## Calculated values of distance to the site's neighbours and change in volume per atom across point defects in crystals that contain tin

Using AM05 as implemented in SIESTA 5.4.2, we computed the distance to the site's neighbours and change in volume per atom of 9 point defects in crystals that contain tin. The table below summarizes these values.

```
crystal    crystal structure                      defect  mean distance to neighbours (Å)  change in volume (%)
SiSn                    P3m1  Bi-doped, cell of 24 atoms                             2.73                  1.39
CuSnPF                P4/mmm                    12.5% Ag                             2.39                  0.80
Rb2Sn2O3                R-3m                    12.5% Bi                             2.19                 -0.27
BaSnO3      cubic perovskite  Sr-doped, cell of 40 atoms                             2.90                 -0.59
Si3Ge5Sn2               Imm2                       10% P                             2.38                 -0.99
SiGe5Sn2                P3m1                       20% P                             2.55                 -0.72
Sn                  P6_3/mmc                     3.12% P                             2.70                 -1.05
Au5Sn                    R32                       5% Cu                             2.89                 -1.35
Cu2ZnSnS4                I-4  Lu-doped, cell of 32 atoms                             2.52                  0.36
```

Among these crystals, Bi-doped SiSn has the largest change in volume per atom at 1.39 %, while Au5Sn with 5% Cu has the smallest at -1.35 %. No clear connection between the change in volume per atom and the distance to the site's neighbours emerges from these values.